Using VASP with G0W0@PBE, I calculated the minimum direct gaps of 8 crystals that contain beryllium, as listed below. All structures had been relaxed with PBEsol first, and the calculations here were done on those. The mean atomic mass did not need a calculation and simply followed from the chemical formula.

| crystal | structure | mean atomic mass (u) | minimum direct gap (eV) |
|---|---|---|---|
| Be4Te3Se | P-4m2 | 62 | 2.8 |
| CaBe2Sb2 | P-3m1 | 60 | 1.9 |
| LiBeSb | P4/nmm | 46 | 1.3 |
| ZnBeS2 | R3m | 35 | 4.7 |
| BeSeO4 | I-4 | 25 | 7.7 |
| ZnBe3O4 | Pm | 20 | 6.1 |
| ZnBe3O4 | I-42m | 20 | 6.8 |
| BeSiN2 | I-42d | 16 | 5.1 |

In terms of minimum direct gap, BeSeO4 was at the top with 7.7 eV and LiBeSb at the bottom with 1.3 eV. Crystals with a higher mean atomic mass mostly had a smaller minimum direct gap. One exception was BeSeO4: its mean atomic mass was higher than that of BeSiN2 (25 u against 16 u), yet its minimum direct gap was larger (7.7 eV against 5.1 eV). For the 3 crystals that contain oxygen, the minimum direct gap averaged 6.9 eV, compared with 3.2 eV for the remaining ones.